For 15 crystals of two elements, the band gaps were calculated with revPBE, using the unnamed plane-wave code. The values are collected below. Mean atomic masses are given for comparison. They follow from the formula and are not an output of the calculations.

| crystal | structure | mean atomic mass (u) | band gap (eV) |
|---|---|---|---|
| MnSe | rock salt | 67.0 | 0.00 |
| LuH2 | fluorite | 59.0 | 0.00 |
| TaRu | CsCl type | 141.0 | 0.00 |
| ZrC | NiAs type | 51.6 | 0.00 |
| NiSi2 | fluorite | 38.3 | 0.00 |
| ZrS | rock salt | 61.6 | 0.00 |
| TaC | rock salt | 96.5 | 0.00 |
| NiF2 | rutile | 32.2 | 0.88 |
| Rb2S | antifluorite | 67.7 | 2.07 |
| CdF2 | fluorite | 50.1 | 2.94 |
| Li2Se | antifluorite | 31.0 | 3.12 |
| SiS2 | Ibam | 30.7 | 3.33 |
| ZnF2 | rutile | 34.5 | 3.62 |
| KCl | CsCl type | 37.3 | 4.53 |
| SiF4 | I-43m | 20.8 | 8.01 |

Averaged over the 4 crystals that contain fluorine, the band gap is 3.86 eV. Over the rest it is 1.19 eV. In most cases a crystal whose mean atomic mass is higher than another's has a band gap that is smaller. One case against the tendency: Rb2S has a mean atomic mass of 67.7 u and NiSi2 one of 38.3 u, but the band gap of Rb2S (2.07 eV) is larger than that of NiSi2 (0.00 eV). Band gaps calculated with revPBE are usually smaller than measured ones.